# The calculated net spin moment per atom and degree of spin polarisation near the Fermi level of a set of crystals that contain selenium

Using PBEsol in CP2K, we calculated the net spin moment per atom and degree of spin polarisation near the Fermi level of 8 crystals that contain selenium, and the results are collected in the table below. Each structure had first been relaxed with PBE+D3(BJ), a separate method from that used for the calculations themselves. The mean atomic mass needs no calculation of this kind, as it follows from the formula alone. Not all of these crystals have necessarily been made, and calculations like these cannot show whether they can be. Some exist only in theory.

```json
[
  {"crystal": "ReTeSe", "structure": "P-6m2", "net moment per atom (μB)": 0.07, "mean atomic mass (u)": 130.9, "degree of spin polarisation (%)": 10.7},
  {"crystal": "VTeSe", "structure": "P-6m2", "net moment per atom (μB)": 0.26, "mean atomic mass (u)": 85.8, "degree of spin polarisation (%)": 31.2},
  {"crystal": "VGaSe2S2", "structure": "Pm", "net moment per atom (μB)": 0.04, "mean atomic mass (u)": 57.1, "degree of spin polarisation (%)": 13.7},
  {"crystal": "TaReSeS3", "structure": "P3m1", "net moment per atom (μB)": 0.02, "mean atomic mass (u)": 90.4, "degree of spin polarisation (%)": 6.2},
  {"crystal": "ReWSe3S", "structure": "P3m1", "net moment per atom (μB)": 0.05, "mean atomic mass (u)": 106.5, "degree of spin polarisation (%)": 10.7},
  {"crystal": "VWSe2N2", "structure": "P4/mmm", "net moment per atom (μB)": 0.19, "mean atomic mass (u)": 70.1, "degree of spin polarisation (%)": 29.0},
  {"crystal": "VPtSe3S", "structure": "P3m1", "net moment per atom (μB)": 0.21, "mean atomic mass (u)": 85.8, "degree of spin polarisation (%)": 75.7},
  {"crystal": "VWSe4", "structure": "P-6m2", "net moment per atom (μB)": 0.14, "mean atomic mass (u)": 91.8, "degree of spin polarisation (%)": 27.6}
]
```

No crystal in the table has a net spin moment per atom above that of VTeSe, which comes to 0.26 μB, and none falls below that of TaReSeS3, at 0.02 μB. A larger net spin moment per atom tends to go with a higher degree of spin polarisation near the Fermi level in this table. The trend is not without exceptions. The net spin moment per atom of ReTeSe is larger than that of VGaSe2S2, 0.07 μB compared with 0.04 μB, but the degree of spin polarisation near the Fermi level of ReTeSe is lower: 10.7 % against 13.7 %. If the table is split in two, the 3 crystals that contain rhenium average 0.05 μB in net spin moment per atom, while the remaining ones average 0.17 μB.